Computed minimum direct gap, maximum zone-centre phonon frequency without LO shift and minimum optical phonon frequency for a set of crystals of space group I-4m2

The 12 crystals of space group I-4m2 below are listed with their minimum direct gap, maximum zone-centre phonon frequency without LO shift and minimum optical phonon frequency, computed by PBE in Quantum ESPRESSO 7.5. Mean atomic masses are derived from the formulas, not from the calculations.

| crystal | mean atomic mass (u) | minimum direct gap (eV) | max. phonon at Γ, no LO shift (cm⁻¹) | min. optical phonon at Γ (cm⁻¹) |
|---|---|---|---|---|
| ZrHfSi2O8 | 38 | 5.0 | 976.21 | 141.48 |
| Al3P2N | 26 | 0.8 | 527.33 | 128.72 |
| ZrHfO4 | 56 | 4.3 | 611.92 | 126.75 |
| Al3AsP2 | 36 | 1.9 | 430.48 | 106.73 |
| LaTaSi2O8 | 42 | 3.1 | 1004.51 | 103.36 |
| Al2GaAs3 | 58 | 1.1 | 374.65 | 80.06 |
| Al3Ga2As5 | 60 | 1.0 | 375.69 | 60.54 |
| ZnCd2S3 | 64 | 1.2 | 291.77 | 50.77 |
| LuTaO4 | 70 | 3.1 | 685.08 | 34.93 |
| MgCd4TeS4 | 73 | 0.7 | 324.67 | 30.22 |
| Cd5Te2S3 | 91 | 0.4 | 249.84 | 27.68 |
| KInF4 | 38 | 4.0 | 492.19 | -123.56 |

- The minimum direct gap ranges from 0.4 eV for Cd5Te2S3 to 5.0 eV for ZrHfSi2O8.
- A larger minimum direct gap mostly goes with a higher maximum zone-centre phonon frequency without LO shift in these crystals.
- The trend does not hold for ZnCd2S3 relative to Al3P2N: minimum direct gap 1.2 eV against 0.8 eV, maximum zone-centre phonon frequency without LO shift 291.77 cm⁻¹ against 527.33 cm⁻¹. The crystal with the larger minimum direct gap thus has the lower maximum zone-centre phonon frequency without LO shift.
- Comparison of ZrHfO4 with LaTaSi2O8 gives a further exception. For minimum direct gap, ZrHfO4 gives 4.3 eV and LaTaSi2O8 gives 3.1 eV, so ZrHfO4 has the larger minimum direct gap. For maximum zone-centre phonon frequency without LO shift, ZrHfO4 gives 611.92 cm⁻¹ and LaTaSi2O8 gives 1004.51 cm⁻¹, so the maximum zone-centre phonon frequency without LO shift of ZrHfO4 is lower.

Negative entries in the phonon frequency table are to be read as imaginary frequencies, and a structure that shows one is not stable in the given form.